### Calculated density, elastic constant C11 and lattice parameter a for crystals with the zinc-blende structure

The values in the table were obtained from Stillinger-Weber calculations in LAMMPS 22 Jul 2025 and cover the density, elastic constant C11 and lattice parameter a of 8 crystals with the zinc-blende structure.

\begin{tabular}{lrrr}
\hline
crystal & density (g/cm³) & C11 (GPa) & a (Å) \\
\hline
ZnS & 4.10 & 104 & 5.41 \\
ZnSe & 5.26 & 93 & 5.67 \\
CdS & 4.83 & 108 & 5.83 \\
HgS & 7.69 & 93 & 5.86 \\
CdSe & 5.74 & 88 & 6.05 \\
HgSe & 8.25 & 70 & 6.08 \\
ZnTe & 5.64 & 73 & 6.10 \\
HgTe & 8.09 & 57 & 6.46 \\
\hline
\end{tabular}

- The highest density in the table was found for HgSe (8.25 g/cm³), the lowest density for ZnS (4.10 g/cm³).
- On the whole, the density was lower where the elastic constant C11 was higher, although the tendency was not strict.
- HgS did not follow this tendency. Its elastic constant C11 was higher than that of ZnTe (93 GPa against 73 GPa), yet its density was higher, at 7.69 g/cm³ against 5.64 g/cm³.